## Results of a calculation of defect formation energy, maximum shift of a host atom and gap between filled and empty levels for point defects in crystals that contain bismuth

We calculated the defect formation energy, maximum shift of a host atom and gap between filled and empty levels of 11 point defects in crystals that contain bismuth with r2SCAN as implemented in VASP 6.6.1, and the table that follows reports the values obtained.

```
crystal    crystal structure                                                defect  defect formation energy (eV)  max. shift of a host atom (Å)  gap between filled and empty levels (eV)
BiAs                     R3m                      B interstitial, cell of 33 atoms                           2.9                            1.0                                       0.0
SrBi2O6                P-31m                          Bi vacancy, cell of 26 atoms                           8.8                            0.9                                       0.9
Sr6BiSbN2              Fm-3m                     Kr interstitial, cell of 31 atoms                           4.6                            0.6                                       0.1
ScAl2BiO6                 R3                          Bi vacancy, cell of 39 atoms                           5.4                            0.2                                       0.0
Na3Bi                  Fm-3m  Na vacancy (next to 4 Bi and 4 Na), cell of 31 atoms                           0.1                            1.0                                       0.0
YPdBi           half-Heusler                    Y-on-Bi antisite, cell of 24 atoms                           2.8                            0.1                                       0.0
BiSbO4                  C2/c             O vacancy (3-fold site), cell of 35 atoms                           3.5                            0.4                                       2.3
Na3BiO4                 P2/c            Na vacancy (site 3 of 3), cell of 31 atoms                           4.6                            0.2                                       0.7
Li3BiO4                 P2/c            Li vacancy (site 2 of 3), cell of 31 atoms                           5.3                            0.3                                       0.0
BiVO4                 I4_1/a                      V interstitial, cell of 25 atoms                          -0.2                            0.4                                       0.2
KMgBi                 P4/nmm                      O interstitial, cell of 25 atoms                          -2.6                            0.4                                       1.1
```

Sorting the crystals by defect formation energy does not bring their gap between filled and empty levels into any recognizable order.